## Net spin moment per atom and density of states near the Fermi level of sheets that contain bromine

Calculations with PBE+D3(BJ) in GPAW were carried out for 8 sheets that contain bromine, and the resulting net spin moment per atom and density of states near the Fermi level are tabulated below.

| crystal | form | net moment per atom (μB) | DOS within 0.2 eV of the Fermi level (states/eV per atom) |
|---|---|---|---|
| VPBr | 4 layers | 0.1 | 0.9 |
| Ni2PBr2Cl | single layer | 0.2 | 0.4 |
| NbVAs2Br2 | 2 layers | 0.2 | 0.7 |
| VAsBr | turned 180°, As over a hollow | 0.2 | 0.6 |
| TiBr3 | single layer | 0.2 | 0.8 |
| VBrClO | 3 layers | 0.2 | 0.4 |
| VBrO | 2 layers | 0.7 | 0.8 |
| Fe2PBr | single layer | 1.2 | 0.6 |

No systematic connection between the net spin moment per atom and the density of states near the Fermi level can be made out from the values listed.